The table below lists the band gap, electron affinity, ionisation energy and surface energy of 9 films that contain magnesium, as calculated with r2SCAN in GPAW.

| crystal | crystal structure | film | band gap (eV) | electron affinity (eV) | ionisation energy (eV) | surface energy (J/m²) |
|---|---|---|---|---|---|---|
| MgS(001) | rock salt | 7.8 Å | 3.47 | 2.3 | 5.81 | 0.5 |
| MgCdS2(11-20) | P3m1 | 8.2 Å | 2.97 | 3.6 | 6.60 | 0.5 |
| MgCdTe2(11-20) | R3m | 4.6 Å | 2.86 | 3.1 | 5.94 | 0.3 |
| MgCd2Te2Se(11-20) | P3m1 | 4.5 Å | 2.74 | 3.2 | 5.93 | 0.3 |
| MgTi2O5(001) | Cmcm | 15.0 Å | 2.70 | 3.6 | 6.34 | 1.4 |
| MgSe(001) | rock salt | 13.6 Å | 2.51 | 3.0 | 5.55 | 0.4 |
| MgAl2C2(10-11) | P-3m1 | 5.2 Å | 1.56 | 2.1 | 3.65 | 1.6 |
| MgCd3O4(010) | Amm2 | 12.9 Å | 0.79 | 4.8 | 5.58 | 0.9 |
| MgGeP2(110) | I-42d | 6.1 Å | 0.78 | 4.7 | 5.46 | 0.8 |

The table shows a tendency for ionisation energy and band gap to increase together, though not without exceptions. This does not hold for MgTi2O5(001) and MgS(001). The ionisation energy is 6.34 eV for MgTi2O5(001) and 5.81 eV for MgS(001), while the band gap is 2.70 eV and 3.47 eV, so the band gap of MgTi2O5(001) is smaller.